### Work function, density of states near the Fermi level and surface energy for films that contain silicon

This table collects 10 films that contain silicon together with their work function, density of states near the Fermi level and surface energy. The values come from calculations with PBEsol, run in Quantum ESPRESSO 7.5.

\begin{tabular}{lrrrrr}
\hline
crystal & crystal structure & film & work function (eV) & DOS within 0.2 eV of the Fermi level (states/eV per atom) & surface energy (J/m²) \\
\hline
Ta2VSi6(001) & C222 & 6.5 Å & 4.125 & 0.876 & 2.566 \\
TiSi(010) & Pnma & 5.4 Å & 4.159 & 0.611 & 2.176 \\
Mo2SiC(100) & Pmn2\_1 & 4.5 Å & 4.264 & 0.677 & 2.908 \\
YNiSi3(100) & Cmmm & 5.8 Å & 4.373 & 0.495 & 1.757 \\
Ta2Si3Ge(010) & Amm2 & 4.6 Å & 4.438 & 0.594 & 2.073 \\
Ni2SiGe(010) & Pmn2\_1 & 5.3 Å & 4.736 & 0.637 & 1.909 \\
CoPdSi2(001) & P2\_1 & 9.2 Å & 4.827 & 0.567 & 1.508 \\
Pt2SiGe(100) & Pmn2\_1 & 7.2 Å & 4.860 & 0.405 & 1.528 \\
VW2Si6(001) & Immm & 14.3 Å & 4.911 & 0.482 & 3.049 \\
NiPt5Si3(010) & Amm2 & 5.6 Å & 5.270 & 0.474 & 1.881 \\
\hline
\end{tabular}

As a general tendency, the density of states near the Fermi level is lower where the work function is larger. The trend is not followed by Ni2SiGe(010) and YNiSi3(100). The work function of Ni2SiGe(010) is larger (4.736 eV, against 4.373 eV for YNiSi3(100)), while the density of states near the Fermi level of Ni2SiGe(010), at 0.637 states/eV per atom, is higher than the 0.495 states/eV per atom of YNiSi3(100). Of all the crystals in the table, Ta2VSi6(001) has the highest density of states near the Fermi level, 0.876 states/eV per atom, and Pt2SiGe(100) has the lowest, 0.405 states/eV per atom. A similar work function does not mean a similar density of states near the Fermi level: Ta2VSi6(001) and TiSi(010) have 4.125 eV and 4.159 eV, but 0.876 states/eV per atom and 0.611 states/eV per atom.